# Surface energy and work function across films with (10-10) faces

Here are the surface energy and work function of 19 films with (10-10) faces, as obtained from LDA calculations with GPAW.

\begin{tabular}{lrrrr}
\hline
crystal & crystal structure & film & surface energy (J/m²) & work function (eV) \\
\hline
YTaC2(10-10) & R-3m & 3.8 Å & 3.16 & 3.570 \\
Mg2PtSi(10-10) & P6\_3/mmc & 7.4 Å & 1.61 & 3.834 \\
MgAg(10-10) & R-3m & 4.3 Å & 0.98 & 3.968 \\
Hf3CN2(10-10) & P-3m1 & 8.3 Å & 3.31 & 4.065 \\
NbSiC2(10-10) & P6\_3mc & 8.2 Å & 1.82 & 4.093 \\
TiWC2(10-10) & R-3m & 3.5 Å & 3.21 & 4.214 \\
LiAuSn2(10-10) & P-3m1 & 3.7 Å & 0.69 & 4.438 \\
RbC8(10-10) & P6/mmm & 4.3 Å & 2.54 & 4.443 \\
Ta2NbC3(10-10) & P-3m1 & 10.8 Å & 3.90 & 4.453 \\
InNi(10-10) & P6/mmm & 5.9 Å & 1.63 & 4.559 \\
CuPtSn2(10-10) & P-3m1 & 3.5 Å & 1.04 & 4.570 \\
TaMoN2(10-10) & P-3m1 & 4.9 Å & 2.38 & 4.918 \\
MoP(10-10) & NiAs type & 5.5 Å & 1.93 & 4.993 \\
TaGeC2(10-10) & P6\_3mc & 11.3 Å & 1.94 & 4.993 \\
WN(10-10) & wurtzite & 10.0 Å & 1.52 & 5.073 \\
Ru(10-10) & hcp & 4.6 Å & 3.38 & 5.192 \\
Ag2F(10-10) & CdI2 type & 10.0 Å & 0.92 & 5.224 \\
CoPd(10-10) & P-3m1 & 4.5 Å & 2.13 & 5.348 \\
CuO(10-10) & wurtzite & 5.4 Å & 0.69 & 5.997 \\
\hline
\end{tabular}

I could not find a consistent link between the work function and the surface energy in these data. LiAuSn2(10-10) and Ta2NbC3(10-10) have nearly the same work function (4.438 eV and 4.453 eV), but clearly different surface energies: 0.69 J/m² and 3.90 J/m². Averaged over the 7 entries that contain carbon, the surface energy is 2.84 J/m². The remaining crystals average 1.57 J/m².